Crystals of space group Fd-3m, Debye temperature and shear modulus

Listed below are Debye temperature and shear modulus of 14 crystals of space group Fd-3m. All values were calculated with PBEsol using the unnamed plane-wave code.

```
crystal   elastic Debye temperature (K)  shear modulus (GPa)
Co3O4                             579.5                82.28
Lu2Sn2O7                          486.9                98.52
Mn2Sb2O7                          554.2                87.16
LiZn                              362.7                30.16
Sn2As2O7                          506.0                75.75
LiGa                              364.0                31.77
ScInN2                            593.5               109.85
Sr2NF                             355.9                37.98
TiO2                              360.4                17.44
LiInTe2                           208.6                20.96
Lu2Mn2O7                          573.4               117.80
CsIn                              136.8                10.62
Si2Sb2O7                          608.3                94.74
LiAl                              581.3                35.02
```

Of all entries, Lu2Mn2O7 has the highest shear modulus (117.80 GPa) and CsIn the lowest (10.62 GPa). As a rule, though not in every case, the crystals with a higher shear modulus also have a higher Debye temperature. Lu2Sn2O7 and LiAl go against this tendency. The shear modulus of Lu2Sn2O7 is 98.52 GPa and that of LiAl is 35.02 GPa, but the Debye temperature of Lu2Sn2O7, 486.9 K, is lower than that of LiAl, 581.3 K. Debye temperature values of 573.4 K for Lu2Mn2O7 and 608.3 K for Si2Sb2O7 give another exception: the Debye temperature of Lu2Mn2O7 is lower, although its shear modulus is higher (117.80 GPa against 94.74 GPa).